Here are the effective hole mass and volume per atom of 12 crystals that contain cadmium, as obtained from PBE calculations with VASP 6.6.1.

```
crystal	hole mass (mₑ)	volume per atom (Å³)
Mg9ZnCd2O12 (C2/m)	1.030	10.34
MgZn6CdO8 (Pm)	0.550	12.91
MgZn2CdO4 (R3m)	0.580	13.40
MgZnCdO3 (Cm)	0.562	13.71
Tl2CdSe2O6 (R-3m)	1.594	17.98
MgZn2CdSe4 (P3m1)	0.322	25.99
ZnCdSe2 (P3m1)	0.198	26.65
ZnCd2TeSe2 (P3m1)	0.153	29.70
Zn3Cd5Te8 (Cm)	0.162	33.59
CdSnPb4Te6 (P-3m1)	0.184	33.80
Zn2Cd3HgTe6 (Cm)	0.097	34.03
Mg2ZnCd3Te6 (C222)	0.250	34.45
```

Tl2CdSe2O6 has the largest effective hole mass in the table at 1.594 mₑ, and Zn2Cd3HgTe6 the smallest effective hole mass at 0.097 mₑ. There is a tendency for the effective hole mass to be smaller where the volume per atom is larger.

Compare Mg2ZnCd3Te6 with ZnCd2TeSe2: at 34.45 Å³ against 29.70 Å³, the volume per atom of Mg2ZnCd3Te6 is larger, while its effective hole mass of 0.250 mₑ is larger than the 0.153 mₑ of ZnCd2TeSe2. Of these crystals, 5 contain oxygen. Their mean effective hole mass is 0.863 mₑ, while the others have a mean of 0.195 mₑ.